### Lattice parameter a, Poisson's ratio and shear modulus of crystals of the NiAs type that contain nitrogen

The table lists lattice parameter a, Poisson's ratio and shear modulus for 6 crystals of the NiAs type that contain nitrogen, calculated with PBEsol in VASP. Mean atomic masses follow from the chemical formulas and are not results of the calculations.

| crystal | a (Å) | Poisson's ratio | shear modulus (GPa) | mean atomic mass (u) |
|---|---|---|---|---|
| GaN | 2.97 | 0.3881 | 53 | 41.87 |
| InN | 3.25 | 0.3833 | 42 | 64.41 |
| TiN | 2.94 | 0.2749 | 156 | 30.94 |
| ScN | 3.12 | 0.2322 | 129 | 29.48 |
| VN | 2.72 | 0.2209 | 241 | 32.47 |
| AlN | 2.84 | 0.1995 | 190 | 20.49 |

In most cases, the lattice parameter a decreases as the shear modulus increases. An exception: the shear modulus of ScN is higher than that of GaN (129 GPa against 53 GPa), whereas its lattice parameter a is larger (3.12 Å against 2.97 Å).

Of the crystals listed, VN has the highest shear modulus (241 GPa) and InN the lowest shear modulus (42 GPa). Down the group, the shear modulus declines steadily: AlN 190 GPa, GaN 53 GPa, InN 42 GPa.